For 11 crystals that contain thallium, band gap and density were calculated with PBE in VASP 6.6.1. The table sums up what came out.

| crystal | structure | band gap (eV) | density (g/cm³) |
|---|---|---|---|
| MgTl2C2 | P-3m1 | 0.0 | 8.668 |
| RbTl2Bi | Heusler | 0.0 | 8.137 |
| Tl5AgSe3 | P-62m | 0.0 | 7.684 |
| Tl2BrCl | P4/mmm | 2.1 | 6.931 |
| Ga2Tl2Te3Se | Cmmm | 0.5 | 6.700 |
| EuTlSeS | R3m | 0.0 | 6.681 |
| Tl3S3N | R3m | 0.3 | 6.633 |
| InTlAsBr | Fmmm | 0.0 | 6.293 |
| AlTl4AgH8 | Cmmm | 0.0 | 6.189 |
| InTlCu2Se2S2 | C2 | 0.0 | 5.728 |
| Mg10TlPb | C2 | 0.0 | 3.826 |

The density is highest for MgTl2C2, at 8.668 g/cm³, and lowest for Mg10TlPb, at 3.826 g/cm³. We could not find any clear link between density and band gap in these results.

One thing to remember: calculated with PBE, band gaps are usually smaller than measured. Expect the PBE densities to run slightly low, since volumes from PBE are usually slightly larger than measured.